I ran PET-MAD-S 1.6 calculations in UPET on 19 films that contain iridium, and the table below collects their surface energy and mean nearest-neighbour distance.

| crystal | crystal structure | film | surface energy (J/m²) | mean nearest-neighbour distance (Å) |
|---|---|---|---|---|
| IrMoO5(010) | Amm2 | 3.9 Å | 0.7 | 1.8532 |
| Rb4AuIrC4(11-20) | P-3m1 | 5.5 Å | 0.2 | 2.0906 |
| IrSi(100) | Pnma | 11.1 Å | 2.6 | 2.3653 |
| Mn3Ir(0001) | P6_3/mmc | 5.9 Å | 3.0 | 2.4045 |
| TaIrSi(010) | Pnma | 5.7 Å | 3.0 | 2.4375 |
| TaIrSi2(100) | Pmn2_1 | 10.3 Å | 1.5 | 2.4750 |
| IrRuGe2(010) | Pmn2_1 | 5.9 Å | 2.3 | 2.4821 |
| Al4CuIr(100) | I422 | 12.1 Å | 1.8 | 2.5038 |
| Al2CuIr(110) | P4/mmm | 12.6 Å | 1.7 | 2.5350 |
| AlIr(110) | CsCl type | 12.7 Å | 2.2 | 2.5463 |
| PdIr(10-11) | R-3m | 4.7 Å | 2.2 | 2.6268 |
| RhIr3(100) | I4/mmm | 5.7 Å | 2.9 | 2.6274 |
| Ir5Ru(100) | C2/m | 6.6 Å | 2.5 | 2.6386 |
| Rh2IrSn(100) | I4/mmm | 5.9 Å | 1.8 | 2.6862 |
| IrRe3(100) | I4/mmm | 5.8 Å | 3.9 | 2.6870 |
| In4AuIr(11-20) | R-3m | 4.6 Å | 0.9 | 2.6939 |
| CaHfZnIr(110) | F-43m | 9.4 Å | 0.8 | 2.7053 |
| ScIr3(111) | Cu3Au type | 11.2 Å | 2.3 | 2.7161 |
| HfIr3(111) | Cu3Au type | 6.8 Å | 2.8 | 2.7326 |

Across this table, knowing the surface energy says little about the mean nearest-neighbour distance. The largest mean nearest-neighbour distance in the table belongs to HfIr3(111), at 2.7326 Å, and the smallest to IrMoO5(010), at 1.8532 Å.